### Calculated electron affinity and minimum direct gap for sheets that contain tin

GPAW was used to calculate electron affinity and minimum direct gap at the PBE level for 10 sheets that contain tin, and the table reports the values obtained. Structural relaxation was performed separately, with PBEsol.

| crystal | electron affinity (eV) | minimum direct gap (eV) |
|---|---|---|
| Sn4TeSe4S3 | 5.2 | 0.75 |
| GeSnSe2S2 | 5.6 | 0.69 |
| PtSnS4 | 4.8 | 1.78 |
| SnO | 2.2 | 3.29 |
| SnS | 3.1 | 1.38 |
| ZrHfSn2S8 | 6.3 | 0.23 |
| Pt2SnSe6 | 4.4 | 1.35 |
| GeSn3O4 | 2.8 | 2.71 |
| ZrSn2Se6 | 5.5 | 0.83 |
| HfSn3Se6S2 | 5.7 | 0.24 |

On the whole, electron affinity decreases as minimum direct gap increases. Entries with a larger minimum direct gap mostly show a smaller electron affinity. Compare PtSnS4 (minimum direct gap 1.78 eV, electron affinity 4.8 eV) with SnS (minimum direct gap 1.38 eV, electron affinity 3.1 eV). Here the crystal with the larger minimum direct gap has the larger electron affinity. Averaged over the 5 crystals that contain selenium, the electron affinity is 5.3 eV. Averaged over the rest, it is 3.8 eV.